## Computed values of volume per atom, formation energy and density of states near the Fermi level for crystals of space group R3m

Calculations with r2SCAN in the unnamed plane-wave code were carried out for 11 crystals of space group R3m, and the resulting volume per atom, formation energy and density of states near the Fermi level are tabulated below.

```
crystal	volume per atom (Å³)	formation energy (eV/atom)	DOS within 0.2 eV of the Fermi level (states/eV per atom)
TaNb3C3	12.4	-0.6698	0.280
VWCS	12.3	-0.4090	0.690
TaNbVC2	11.9	-0.6354	0.370
Ga2In2Sb3As	30.5	-0.2193	0.054
HfTiWC2	12.5	-0.7263	0.252
InBiSbAs	27.6	0.0859	0.569
ZrVSiN	13.5	-0.8501	0.533
HfTaVC2	12.5	-0.6874	0.357
NaMoSO	13.6	-1.2399	0.393
Ta2GaC	14.1	-0.6044	0.327
Ag2HN	13.3	0.6422	0.154
```

Of the crystals listed, Ag2HN has the highest formation energy (0.6422 eV/atom), while NaMoSO has the lowest formation energy (-1.2399 eV/atom). The volume per atom and the formation energy appear to vary independently of each other in this set. Although the volume per atom is almost equal for ZrVSiN (13.5 Å³) and Ag2HN (13.3 Å³), a clear difference in formation energy is found, -0.8501 eV/atom compared with 0.6422 eV/atom.